## Table of distance to the site's neighbours and change in volume per atom for point defects in crystals that contain selenium

For 11 point defects in crystals that contain selenium, the distance to the site's neighbours and change in volume per atom were calculated in UPET with PET-OMat-S+D3(BJ), and the table collects the results.

\begin{tabular}{lrrrr}
\hline
crystal & crystal structure & defect & mean distance to neighbours (Å) & change in volume (\%) \\
\hline
W2SeS3 & Pmm2 & 12.5\% Sb & 2.56 & 3.332 \\
HfSeS & P3m1 & 11.1\% Bi & 3.08 & 0.533 \\
Hf2Se3S & P3m1 & P-doped, cell of 24 atoms & 2.54 & -0.524 \\
PtSn2Se2S4 & P3m1 & 12.5\% Sb & 2.63 & -0.368 \\
WSeS & P6\_3mc & Re-doped, cell of 24 atoms & 2.46 & -0.270 \\
Zn3TeSeS & P3m1 & P-doped, cell of 24 atoms & 2.28 & -1.134 \\
GaSe & P6\_3mc & 12.5\% Fe & 2.24 & -3.120 \\
CdSe & wurtzite & 25\% Be & 2.39 & -11.021 \\
WMoSe4 & P-6m2 & 25\% Cl & 2.57 & -1.081 \\
Al8Se5S3 & P3m1 & Cd-doped, cell of 48 atoms & 2.62 & 0.409 \\
Mo4SeS7 & Cm & 7.14\% Cl & 2.46 & 0.086 \\
\hline
\end{tabular}

W2SeS3 with 12.5% Sb had the largest change in volume per atom, 3.332 %, and CdSe with 25% Be the smallest, -11.021 %. As a tendency, crystals with a larger distance to the site's neighbours also showed a larger change in volume per atom. A counterexample was WMoSe4 with 25% Cl compared with Mo4SeS7 with 7.14% Cl. Its distance to the site's neighbours of 2.57 Å exceeded the 2.46 Å of Mo4SeS7 with 7.14% Cl, but its change in volume per atom of -1.081 % was smaller than the 0.086 % of Mo4SeS7 with 7.14% Cl. The tendency also failed for PtSn2Se2S4 with 12.5% Sb and W2SeS3 with 12.5% Sb. Here PtSn2Se2S4 with 12.5% Sb was the crystal with the larger distance to the site's neighbours, 2.63 Å compared with 2.56 Å, and still its change in volume per atom was smaller than that of W2SeS3 with 12.5% Sb: -0.368 % against 3.332 %. Averaged over the 8 crystals that contain sulfur, the change in volume per atom was 0.258 %, compared with -5.074 % for the others.